## Computed maximum atomic spin moment and gap between filled and empty levels, point defects in crystals that contain hafnium

I used VASP with LAK to calculate the maximum atomic spin moment and gap between filled and empty levels of the 9 point defects in crystals that contain hafnium in this table. I did not relax the structures with the method used for these numbers. They were relaxed with PBE first.

```json
[
  {"crystal": "Zr2HfTiO8", "crystal structure": "I-42m", "defect": "Nb-doped, cell of 24 atoms", "max. spin moment of an atom (μB)": 0.71, "gap between filled and empty levels (eV)": 0.3},
  {"crystal": "Zr3HfO8", "crystal structure": "Amm2", "defect": "Lu-doped, cell of 24 atoms", "max. spin moment of an atom (μB)": 0.09, "gap between filled and empty levels (eV)": 0.0},
  {"crystal": "HfSn3O8", "crystal structure": "C2/m", "defect": "12.5% N", "max. spin moment of an atom (μB)": 0.65, "gap between filled and empty levels (eV)": 2.1},
  {"crystal": "ZrHfO4", "crystal structure": "P-4m2", "defect": "N-doped, cell of 24 atoms", "max. spin moment of an atom (μB)": 0.51, "gap between filled and empty levels (eV)": 1.1},
  {"crystal": "Hf2SiGeO8", "crystal structure": "I-4", "defect": "Ta-doped, cell of 24 atoms", "max. spin moment of an atom (μB)": 0.75, "gap between filled and empty levels (eV)": 1.3},
  {"crystal": "ZrHf3O8", "crystal structure": "I-42m", "defect": "Li interstitial, cell of 25 atoms", "max. spin moment of an atom (μB)": 0.70, "gap between filled and empty levels (eV)": 0.7},
  {"crystal": "ZrHfSi2O8", "crystal structure": "I-4m2", "defect": "25% B", "max. spin moment of an atom (μB)": 0.21, "gap between filled and empty levels (eV)": 0.2},
  {"crystal": "HfO2", "crystal structure": "P4_2/mnm", "defect": "N-doped, cell of 24 atoms", "max. spin moment of an atom (μB)": 0.56, "gap between filled and empty levels (eV)": 1.9},
  {"crystal": "Ba2HfTiO6", "crystal structure": "P4/mmm", "defect": "V-doped, cell of 40 atoms", "max. spin moment of an atom (μB)": 1.02, "gap between filled and empty levels (eV)": 0.0}
]
```

Averaged over the 5 crystals that contain zirconium, the gap between filled and empty levels is 0.5 eV. For the rest it is 1.3 eV. There is no clear tendency linking maximum atomic spin moment and gap between filled and empty levels among these entries.